### Crystals that contain germanium compared by density of states near the Fermi level and formation energy

Calculations with PBEsol in SIESTA provide the density of states near the Fermi level and formation energy of the 14 crystals that contain germanium shown in the table below. The mean atomic mass given in the table is not a result of the calculations but follows directly from the formula.

| crystal | structure | DOS within 0.2 eV of the Fermi level (states/eV per atom) | formation energy (eV/atom) | mean atomic mass (u) |
|---|---|---|---|---|
| TaRuGe | P4/nmm | 0.61 | −0.298 | 118.2 |
| Ni2SiGe | Pmn2_1 | 0.29 | −0.446 | 54.5 |
| Ta3Co3SiGe2 | P-6 | 0.76 | −0.480 | 99.2 |
| Ni2SiGe | P2_1 | 0.36 | −0.319 | 54.5 |
| Ni3PtSiGe | P3m1 | 0.56 | −0.446 | 78.6 |
| Ge3Sn | R3m | 0.05 | 0.044 | 84.1 |
| Si2GeC | Pmn2_1 | 0.13 | 0.152 | 35.2 |
| SrPdGe3 | I4mm | 0.37 | −0.630 | 82.4 |
| Ni3PdSiGe | P3m1 | 0.56 | −0.442 | 63.9 |
| Cr3Fe3Ge2 | Amm2 | 0.87 | 0.004 | 58.6 |
| La2Au4HgGe | R-3m | 0.43 | −0.618 | 167.4 |
| ZrTi3Si3Ge | Pm | 0.37 | −0.835 | 49.0 |
| VWSi3Ge | Amm2 | 0.33 | −0.374 | 65.3 |
| ZrNiSiGe | Pm | 0.54 | −0.436 | 62.7 |

Within this set of crystals, the density of states near the Fermi level does not appear to depend on the formation energy in any systematic way.